The table below lists the minimum direct gaps of 10 crystals of three elements, calculated with PBE in CP2K. Atomic positions and cells were taken from a prior relaxation with PBEsol. The mean atomic mass in the table is not a calculated result but follows directly from the chemical formula.

| crystal | mean atomic mass (u) | minimum direct gap (eV) |
|---|---|---|
| CdSn5O6 (Cm) | 66.83 | 0.93 |
| NaCoO2 (R-3m) | 28.48 | 1.08 |
| HfSi3O8 (P3m1) | 32.56 | 4.74 |
| SnSiO4 (I4_1md) | 35.13 | 2.27 |
| KYF4 (R-3m) | 34.00 | 7.46 |
| Zr4GeO10 (R-3m) | 39.83 | 2.42 |
| AgBiO2 (P6_3/mmc) | 87.21 | 1.66 |
| GaAgTe2 (I-42d) | 108.20 | 0.27 |
| Ru3OsP8 (C2/m) | 61.77 | 1.04 |
| TiSi3O8 (P-43m) | 21.68 | 2.80 |

As a rule, though with exceptions, a crystal whose mean atomic mass is higher has a smaller minimum direct gap. Compare Zr4GeO10 with NaCoO2. The former has the higher mean atomic mass, 39.83 u against 28.48 u, but its minimum direct gap is larger, 2.42 eV against 1.08 eV. KYF4 is also an exception when set beside TiSi3O8, because its mean atomic mass of 34.00 u is higher than the 21.68 u of TiSi3O8 while its minimum direct gap of 7.46 eV is larger than the 2.80 eV of TiSi3O8.